For 8 crystals of space group Cmcm that contain zinc, we report the density and band gap as obtained from calculations with PBEsol, run in VASP 6.6.1.

```
crystal      density (g/cm³)  band gap (eV)
ZnAl2O4                 5.00            3.5
BaZnSO                  5.51            2.2
ZnGe2O5                 5.58            1.4
ZnSn2O5                 6.03            0.9
Zn                      7.60            0.0
Ti3TaZn2Si2             7.26            0.0
MgZn2                   5.26            0.0
ZnTe                    7.00            0.0
```

Averaged over the 4 crystals that contain oxygen, the band gap is 2.0 eV. For the remaining crystals the mean is 0.0 eV. Across the table, crystals with a higher density tend to have a smaller band gap, although the trend is not strict. An example that runs the other way is ZnSn2O5, whose density of 6.03 g/cm³ is higher than the 5.26 g/cm³ of MgZn2, while its band gap, 0.9 eV, is larger than the 0.0 eV found for MgZn2.

With PBEsol, calculated band gaps tend to come out smaller than the measured values.